# Molybdenum vacancies: maximum shift of a host atom, defect formation energy and outward shift of the neighbours

Computed with PET-OMAD-S (UPET 0.3.1): maximum shift of a host atom, defect formation energy and outward shift of the neighbours for 10 molybdenum vacancies.

```
crystal,crystal structure,defect,max. shift of a host atom (Å),defect formation energy (eV),mean outward shift of neighbours (Å)
Mo3Si,Pm-3n,"Mo vacancy, cell of 31 atoms",0.13,2.073,-0.024
AlMoB,Cmcm,"Mo vacancy, cell of 29 atoms",0.17,2.503,-0.019
BaMo6S8,R-3,"Mo vacancy, cell of 29 atoms",0.12,2.992,-0.023
TaV2MoC4,C2/m,"Mo vacancy, cell of 31 atoms",0.09,2.825,-0.035
AlPtMo6,Pm-3,"Mo vacancy, cell of 31 atoms",0.14,3.139,-0.016
Nb3Mo13,Pm-3m,"Mo vacancy (site 4 of 4), cell of 31 atoms",0.07,3.016,-0.023
WMo,P4/mmm,"Mo vacancy, +0.75% biaxial strain in the (001) plane, cell of 31 atoms",0.04,3.537,-0.027
WMoB4,P-3m1,"Mo vacancy, cell of 47 atoms",0.08,3.036,-0.043
AlCoMo2,F-43m,"Mo vacancy (next to 4 Co and 4 Mo), cell of 31 atoms",0.21,1.904,-0.053
W3Mo,Cmmm,"Mo vacancy, cell of 35 atoms",0.03,3.359,-0.024
```

A larger maximum shift of a host atom usually goes with a lower defect formation energy. The Mo vacancy in AlPtMo6 breaks the pattern relative to the Mo vacancy in TaV2MoC4, with a larger maximum shift of a host atom (0.14 Å vs 0.09 Å) but a higher defect formation energy (3.139 eV vs 2.825 eV). The highest defect formation energy belongs to the Mo vacancy in WMo (3.537 eV) and the lowest to the Mo vacancy in AlCoMo2 (1.904 eV).